# Calculated band gap, electron affinity and ionisation energy of films that contain oxygen

Listed below are the band gap, electron affinity and ionisation energy of 10 films that contain oxygen, as calculated using WC and the SIESTA code. All structures used here were relaxed beforehand with r2SCAN.

\begin{tabular}{lrrrrr}
\hline
crystal & crystal structure & film & band gap (eV) & electron affinity (eV) & ionisation energy (eV) \\
\hline
LaYO3(10-10) & R32 & 5.2 Å & 2.57 & 1.3 & 3.82 \\
Mg4ZnO5(100) & C2/m & 4.3 Å & 0.50 & 3.6 & 4.13 \\
Ba2YNbO6(110) & Fm-3m & 8.9 Å & 2.36 & 2.7 & 5.09 \\
CuPbAsO4(010) & P-1 & 11.4 Å & 2.08 & 3.5 & 5.62 \\
MgTi2O5(001) & Cmcm & 10.0 Å & 2.22 & 3.7 & 5.93 \\
YAlO3(11-20) & R-3c & 7.9 Å & 4.06 & 2.3 & 6.38 \\
LiTaO3(11-20) & R3c & 10.4 Å & 3.45 & 3.3 & 6.71 \\
ScTaO4(010) & P2/c & 17.0 Å & 3.95 & 2.8 & 6.75 \\
ZrGeO4(001) & I4\_1/a & 5.3 Å & 3.65 & 3.6 & 7.20 \\
SiO2(101) & P4\_12\_12 & 8.2 Å & 5.68 & 2.8 & 8.51 \\
\hline
\end{tabular}

The highest ionisation energy in the table is that of SiO2(101), at 8.51 eV, whereas LaYO3(10-10), at 3.82 eV, has the lowest. The band gap tends to be larger where the ionisation energy is higher, although the trend is not strict. One departure from the trend involves CuPbAsO4(010) and LaYO3(10-10): CuPbAsO4(010) has the higher ionisation energy of the two (5.62 eV versus 3.82 eV) but the smaller band gap (2.08 eV versus 2.57 eV). Averaged over the 3 crystals that contain yttrium, the ionisation energy is 5.10 eV, and over the others 6.41 eV.